## Results for crystals of space group I-4: density, band gap and mean nearest-neighbour distance

We calculated the density, band gap and mean nearest-neighbour distance of 18 crystals of space group I-4 with r2SCAN, using GPAW. The results are collected in the table.

```
crystal      density (g/cm³)  band gap (eV)  mean nearest-neighbour distance (Å)
NaLiGa2Te4             4.377           2.08                                 2.70
Ge5SnPb4               7.013           0.00                                 2.70
ZnHg4Te4Se             7.380           0.00                                 2.67
CuAgHgSnTe4            6.499           0.00                                 2.66
CaCu2GeTe4             5.074           0.23                                 2.66
NaGa2AgSe4             4.713           1.51                                 2.50
AlCdCuHgSe4            5.932           0.46                                 2.48
Ga2CuAuSe4             6.381           0.15                                 2.45
Si4Ge5Sn               4.354           0.78                                 2.43
GaCuHg2S4              6.188           0.19                                 2.37
ZnCuAgSnS4             4.710           0.35                                 2.35
CaAl2S4                2.277           4.58                                 2.34
ZnAg2SiS4              4.364           2.09                                 2.27
ZnAu2SiS4              6.229           1.00                                 2.27
ZnBeGaCuS4             3.924           2.37                                 2.20
Ba2WMoO8               5.597           4.65                                 1.94
BAsO4                  3.623           5.38                                 1.51
BPO4                   2.784           8.24                                 1.48
```

Although their band gaps were close, 4.58 eV for CaAl2S4 and 4.65 eV for Ba2WMoO8, the density differed clearly: 2.277 g/cm³ against 5.597 g/cm³. As a tendency, a larger band gap went with a lower density in this table.

Comparing Ba2WMoO8 with Si4Ge5Sn gave an exception. Ba2WMoO8 had a larger band gap, 4.65 eV against 0.78 eV, and still a density that was higher, 5.597 g/cm³ against 4.354 g/cm³. We split the table into the 3 crystals that contain oxygen and the rest. Their mean band gaps were 6.09 eV and 1.05 eV.